## Crystals of space group Fm-3m: minimum optical phonon frequency, bulk modulus and lattice parameter a

For 7 crystals of space group Fm-3m I have computed the minimum optical phonon frequency, bulk modulus and lattice parameter a with HSE06, using the unnamed code. The results are collected in the table below.

```
crystal,min. optical phonon at Γ (cm⁻¹),bulk modulus (GPa),a (Å)
GaCu7,100.7,127.7,7.326
Cu7Ge,94.7,128.0,7.331
In2Ni6C,93.2,168.4,7.522
TiPd7,-67.7,184.4,7.803
Pt7Sn,64.9,247.5,7.943
Au7Sn,35.0,130.7,8.352
Mg2Sc6C,42.8,63.4,9.238
```

By and large, minimum optical phonon frequency and lattice parameter a run against each other in this table. I note an exception in Mg2Sc6C and TiPd7. Although Mg2Sc6C has a higher minimum optical phonon frequency (42.8 cm⁻¹) than TiPd7 (−67.7 cm⁻¹), its lattice parameter a of 9.238 Å is larger than the 7.803 Å found for TiPd7. Of the crystals in the table, Mg2Sc6C has the largest lattice parameter a, 9.238 Å, and GaCu7 the smallest, 7.326 Å. In the table of phonon frequencies, a negative entry stands for an imaginary frequency. Where one appears, I take it to mean that the structure is not stable in this form.